## Computed volume per atom and density of crystals of space group P4/mmm that contain phosphorus

We computed volume per atom and density with PBE in VASP 6.6.1 for 7 crystals of space group P4/mmm that contain phosphorus, and the table gives the results. The mean atomic mass simply comes from the formula and is not an output of the calculations.

| crystal | mean atomic mass (u) | volume per atom (Å³) | density (g/cm³) |
|---|---|---|---|
| NiP2 | 40.2 | 13.83 | 4.83 |
| Sc2BP3 | 32.3 | 15.08 | 3.55 |
| Al4BSbP2 | 37.8 | 17.62 | 3.56 |
| B3Sb2P | 51.2 | 21.84 | 3.89 |
| AlBSb3P2 | 66.4 | 21.98 | 5.02 |
| ScGa3P2 | 52.7 | 23.21 | 3.77 |
| GeSn3P | 91.9 | 25.34 | 6.03 |

The highest density in the table belongs to GeSn3P (6.03 g/cm³), the lowest to Sc2BP3 (3.55 g/cm³). There is a clear tendency in the table for a higher mean atomic mass to come with a higher density. The tendency does not hold for ScGa3P2 compared with NiP2. Although the mean atomic mass of ScGa3P2 is higher, at 52.7 u against 40.2 u, its density of 3.77 g/cm³ is lower than the 4.83 g/cm³ of NiP2. Density depends on both mass and volume. For ScGa3P2 the heavier atoms are outweighed by the larger volume per atom, 23.21 Å³ compared with 13.83 Å³ for NiP2, so ScGa3P2 ends up less dense. Among the crystals that contain boron, 4 in number, the mean density is 4.00 g/cm³. For the other crystals it is 4.88 g/cm³.

The volumes here come from PBE, which usually makes them slightly larger than measured and the densities slightly too low.